We list below the gap between filled and empty levels, outward shift of the neighbours and defect formation energy of 16 silicon vacancies in crystals that contain oxygen. None of these numbers is measured: all come from PBEsol calculations run in VASP.

```
crystal    crystal structure                                              defect  gap between filled and empty levels (eV)  mean outward shift of neighbours (Å)  defect formation energy (eV)
ScNbSi2O8              I-4m2          Si vacancy (site 2 of 2), cell of 35 atoms                                     1.608                                −0.291                        11.438
LiSiBO4                  I-4                        Si vacancy, cell of 34 atoms                                     0.348                                 0.241                        15.029
HfSiO4                  Cmmm                        Si vacancy, cell of 23 atoms                                     0.000                                 0.327                        12.438
ZnSiO3                  Imm2          Si vacancy (site 2 of 2), cell of 29 atoms                                     0.000                                 0.220                        12.623
MgZnSiO4                  Cm          Si vacancy (site 2 of 2), cell of 27 atoms                                     0.059                                 0.354                        12.498
HfTiSi2O8                 P3          Si vacancy (site 2 of 2), cell of 35 atoms                                     2.276                                −0.439                        13.477
Zr3SiO8                P-43m                        Si vacancy, cell of 47 atoms                                     0.000                                 0.273                        14.538
SiGeN2O                 P2_1                        Si vacancy, cell of 29 atoms                                     0.142                                 0.016                        13.121
YTaSi2O8                 I-4          Si vacancy (site 1 of 2), cell of 23 atoms                                     0.041                                 0.260                        13.841
TiSi2O6                 C222                        Si vacancy, cell of 35 atoms                                     2.631                                −0.297                        13.175
SiGeO4                  P2_1                        Si vacancy, cell of 23 atoms                                     1.062                                −0.253                        15.370
Si3GeO8                  P-4          Si vacancy (site 1 of 2), cell of 23 atoms                                     1.012                                −0.190                        15.607
SiO2                I4_1/amd                        Si vacancy, cell of 29 atoms                                     0.000                                 0.142                        14.180
BaSi6N8O                Imm2  Si vacancy (next to 3 N and 1 O), cell of 31 atoms                                     0.000                                 0.087                        11.775
TiSiO4                 F-43m                        Si vacancy, cell of 23 atoms                                     0.000                                −0.058                        16.757
MgSiO3                  C2/m                        Si vacancy, cell of 29 atoms                                     0.000                                 0.242                        10.932
```

Crystals with a larger gap between filled and empty levels mostly have a smaller outward shift of the neighbours. The Si vacancy in LiSiBO4 and the Si vacancy in TiSiO4 go against this. Although the Si vacancy in LiSiBO4 has the larger gap between filled and empty levels of the two (0.348 eV and 0.000 eV), its outward shift of the neighbours of 0.241 Å is larger than the −0.058 Å of the Si vacancy in TiSiO4. Averaged over the 3 crystals that contain titanium, the gap between filled and empty levels is 1.636 eV, compared with 0.329 eV for the remaining crystals.

The defects are neutral, and their energies refer to atoms exchanged with the pure elements.